Minimum optical phonon frequency, Debye temperature and shear modulus for a set of crystals that contain gallium

We calculated the minimum optical phonon frequency, Debye temperature and shear modulus of 16 crystals that contain gallium. The method was PBEsol, and the program was VASP.

| crystal | min. optical phonon at Γ (cm⁻¹) | elastic Debye temperature (K) | shear modulus (GPa) |
|---|---|---|---|
| Ga4Sb2AsP (Cm) | 44.45 | 304.79 | 38.11 |
| AlGa2PN2 (P3m1) | 94.67 | 518.80 | 63.31 |
| GaCuSeS (Pmm2) | 65.88 | 312.21 | 32.89 |
| MgAlGaO4 (Imma) | 151.86 | 691.72 | 88.33 |
| AlGaIn4As6 (P3m1) | 30.24 | 261.05 | 28.87 |
| Lu2GaInO6 (R3) | 120.64 | 410.40 | 68.57 |
| Al2Ga3InN6 (P31m) | 131.85 | 624.26 | 100.21 |
| GaCu2BiO4 (P-3m1) | 30.41 | 268.51 | 25.93 |
| Ga2InAs3 (Imm2) | 58.07 | 293.33 | 35.89 |
| LiGaC (half-Heusler) | 436.61 | 766.55 | 125.64 |
| Ga3In2As4P (R3m) | 36.67 | 296.63 | 35.36 |
| YGaO3 (cubic perovskite) | -164.62 | 617.70 | 107.52 |
| AlGa2In2Sb5 (R3m) | 25.50 | 224.64 | 24.32 |
| Ga5InSb6 (P3m1) | 24.29 | 238.19 | 27.64 |
| YSc2GaN4 (Cmmm) | 59.21 | 664.46 | 112.77 |
| Ga2InB2P5 (I-4m2) | 66.63 | 499.29 | 63.30 |

The minimum optical phonon frequency is highest for LiGaC (436.61 cm⁻¹) and lowest for YGaO3 (-164.62 cm⁻¹). As a rule, the minimum optical phonon frequency is higher where the Debye temperature is higher. The rule does not always hold. Ga2InAs3 and YGaO3 are a counterexample. With 617.70 K against 293.33 K, YGaO3 has the higher Debye temperature. But its minimum optical phonon frequency is lower: -164.62 cm⁻¹, against 58.07 cm⁻¹ for Ga2InAs3. The same happens with YSc2GaN4 and Lu2GaInO6. Here YSc2GaN4 has the higher Debye temperature (664.46 K, while Lu2GaInO6 has 410.40 K). Still, YSc2GaN4 has the lower minimum optical phonon frequency: 59.21 cm⁻¹ against 120.64 cm⁻¹. The Debye temperature is almost equal for Al2Ga3InN6 (624.26 K) and YGaO3 (617.70 K). The minimum optical phonon frequency is not: 131.85 cm⁻¹ for Al2Ga3InN6, -164.62 cm⁻¹ for YGaO3.

Look for negative numbers in the frequency column. Each one is an imaginary frequency. A structure with such a frequency is not stable in this form.